## A table of longitudinal speed of sound, bulk modulus, shear modulus and Poisson's ratio for crystals that contain selenium

For 14 crystals that contain selenium, the longitudinal speed of sound, bulk modulus, shear modulus and Poisson's ratio were calculated with LDA using CP2K 2026.2, and the results are given below.

| crystal | structure | longitudinal speed of sound (km/s) | bulk modulus (GPa) | shear modulus (GPa) | Poisson's ratio |
|---|---|---|---|---|---|
| FeSe2 | Pnnm | 6.2 | 144.96 | 109 | 0.1998 |
| ScBSe3 | I-4m2 | 5.5 | 90.34 | 45 | 0.2874 |
| Zn4TeSe3 | P3m1 | 4.3 | 65.80 | 29 | 0.3080 |
| Al2GaAg3Se6 | C2 | 4.2 | 66.89 | 20 | 0.3660 |
| ZnCd4Se2S3 | Imm2 | 4.1 | 63.55 | 20 | 0.3568 |
| In2CuAsSe2 | I-4m2 | 4.1 | 64.72 | 25 | 0.3297 |
| Zn2Hg2SeS3 | P3m1 | 3.9 | 68.65 | 22 | 0.3543 |
| Ge2TeSe | Pm | 3.8 | 47.24 | 32 | 0.2272 |
| CdSe | wurtzite | 3.7 | 55.88 | 16 | 0.3688 |
| Sb4TeSe5 | Cm | 3.6 | 43.99 | 28 | 0.2392 |
| SbAsTe2Se | R3m | 3.5 | 42.10 | 27 | 0.2367 |
| Ag2HgSnSe4 | I-42m | 3.4 | 59.24 | 15 | 0.3860 |
| Pb7TeSe6 | C2/m | 3.4 | 57.06 | 33 | 0.2550 |
| Ga4TeSeS2 | Pm | 3.0 | 27.39 | 11 | 0.3298 |

The shear modulus ranges from 11 GPa for Ga4TeSeS2 to 109 GPa for FeSe2. The Poisson's ratio and the shear modulus tend to move in opposite directions: a higher Poisson's ratio usually goes with a lower shear modulus. Compared with SbAsTe2Se, ScBSe3 has a higher Poisson's ratio (0.2874 against 0.2367) but a higher shear modulus (45 GPa against 27 GPa), which runs against the trend.